The following table collects calculated values of the minimum direct gap and electron affinity for 10 films with (11-20) faces that contain sulfur. Each value was obtained with HSE06@PBE, as implemented in GPAW 26.7.0. The structures were not relaxed at the level used here. They were relaxed beforehand with r2SCAN.

\begin{tabular}{lrrrr}
\hline
crystal & crystal structure & film & minimum direct gap (eV) & electron affinity (eV) \\
\hline
MgS2(11-20) & R-3m & 7.9 Å & 2.3 & 3.6 \\
MgCdSeS(11-20) & P3m1 & 4.2 Å & 3.7 & 3.3 \\
Pb3Se2S(11-20) & P-3m1 & 8.5 Å & 1.9 & 3.3 \\
ZnS(11-20) & wurtzite & 5.8 Å & 3.9 & 3.1 \\
Mg4Se3S(11-20) & P-6m2 & 8.9 Å & 3.2 & 2.9 \\
Zn2BeSeS2(11-20) & P3m1 & 3.7 Å & 4.3 & 2.7 \\
NaBiS2(11-20) & R-3m & 8.1 Å & 2.7 & 2.7 \\
Ca3SeS2(11-20) & P-6m2 & 6.0 Å & 2.8 & 2.3 \\
BaS(11-20) & NiAs type & 10.9 Å & 2.8 & 1.8 \\
BaNa2S2(11-20) & P-3m1 & 9.1 Å & 3.4 & 1.7 \\
\hline
\end{tabular}

The electron affinity and the minimum direct gap appear to vary independently of each other within this set. The minimum direct gap ranges from 1.9 eV for Pb3Se2S(11-20) to 4.3 eV for Zn2BeSeS2(11-20).